**Crystals that contain gallium: mean nearest-neighbour distance and formation energy**

The table lists 18 crystals that contain gallium together with their mean nearest-neighbour distance and formation energy, calculated with AM05 in VASP.

| crystal | mean nearest-neighbour distance (Å) | formation energy (eV/atom) |
|---|---|---|
| GaCuSn (I4mm) | 2.6957 | 0.0701 |
| Ga4In (P4/nbm) | 2.6969 | 0.0587 |
| Ga12Mo (Im-3) | 2.7379 | −0.0915 |
| GaIn2Sb3 (Imm2) | 2.7171 | −0.0982 |
| Cr4AlGa (P4/nmm) | 2.4326 | −0.1005 |
| Ga3In2Sb5 (R3m) | 2.6980 | −0.1008 |
| AlGa4Sb5 (I-4m2) | 2.6569 | −0.1218 |
| GaBP2 (P-4m2) | 2.1031 | −0.2006 |
| CaLiGa (P-6m2) | 2.9235 | −0.2283 |
| Ga3In2As5 (R3m) | 2.5003 | −0.2541 |
| Ga2InAs3 (Imm2) | 2.4818 | −0.2789 |
| GaInHgTe4 (I-4) | 2.7004 | −0.2804 |
| Li4GaIn2Sb (R-3m) | 2.8163 | −0.3006 |
| Ga3BP2N2 (P-4m2) | 1.9865 | −0.3043 |
| TaNbGaCo3 (P-6m2) | 2.4646 | −0.3292 |
| BaMgGa3 (I-4m2) | 2.8145 | −0.3984 |
| HfTaGaCo3 (P-6m2) | 2.4938 | −0.4138 |
| GaNi (CsCl type) | 2.4857 | −0.4494 |

The mean nearest-neighbour distance ranges from 1.9865 Å for Ga3BP2N2 to 2.9235 Å for CaLiGa. The mean nearest-neighbour distance gives no reliable indication of the formation energy in this set. A similar mean nearest-neighbour distance does not imply a similar formation energy. For GaCuSn and GaInHgTe4 the mean nearest-neighbour distance is 2.6957 Å and 2.7004 Å, while the formation energy is 0.0701 eV/atom and −0.2804 eV/atom.